This file holds maximum atomic spin moment, mean nearest-neighbour distance and density for 14 crystals that contain iron. The values come from PBEsol calculations run in VASP. The column for mean atomic mass is taken from the formula. No calculation was needed for it.

| crystal | max. spin moment of an atom (μB) | mean atomic mass (u) | mean nearest-neighbour distance (Å) | density (g/cm³) |
|---|---|---|---|---|
| Cs6ZnFeCl10 (I-42m) | 3.4 | 70.73 | 2.78 | 3.53 |
| Fe2NiPt (P4mm) | 2.8 | 91.37 | 2.53 | 12.46 |
| FeSb3 (Im-3) | 0.9 | 105.28 | 2.51 | 7.56 |
| Fe2Ni5Pt (Pmm2) | 2.9 | 75.03 | 2.47 | 11.04 |
| MnFeCoPt (Pmm2) | 2.7 | 91.20 | 2.45 | 12.64 |
| Fe3Co2Ni6Pt (Pm) | 2.7 | 69.39 | 2.44 | 10.45 |
| Fe2CoPt (Cmcm) | 2.7 | 91.43 | 2.43 | 12.45 |
| Al2Fe6C (P4/mmm) | 2.2 | 44.56 | 2.15 | 6.87 |
| Fe2CoO3 (I4/mmm) | 3.7 | 36.44 | 2.09 | 6.40 |
| MnFe3N (Pm-3m) | 3.5 | 47.30 | 2.03 | 7.44 |
| MnFe2PtB4 (Pm) | 1.4 | 50.62 | 1.97 | 9.86 |
| Fe2Sb2O7 (C2/m) | 3.7 | 42.47 | 1.95 | 5.11 |
| ZnFeCo4O8 (R3m) | 2.2 | 34.64 | 1.91 | 6.23 |
| AlFe2BiO6 (C2/m) | 1.7 | 44.36 | 1.83 | 6.07 |

Among these crystals, the density of MnFeCoPt is highest, at 12.64 g/cm³. The density of Cs6ZnFeCl10 is lowest, at 3.53 g/cm³. Crystals with a higher mean atomic mass mostly have a higher density as well. There are exceptions.

Compare Cs6ZnFeCl10 and Al2Fe6C. Cs6ZnFeCl10 has the higher mean atomic mass, 70.73 u against 44.56 u. But its density is lower, 3.53 g/cm³ against 6.87 g/cm³. The atoms of Cs6ZnFeCl10 are heavier than those of Al2Fe6C. Yet Cs6ZnFeCl10 is the less dense one. The reason is volume. Each atom in Cs6ZnFeCl10 takes up 33.2 Å³, against 10.8 Å³ in Al2Fe6C. Mean density: 11.48 g/cm³ for the 6 crystals that contain platinum, 6.15 g/cm³ for the others.

Whether a crystal can be made is not shown by these calculations. Some entries are known only in theory.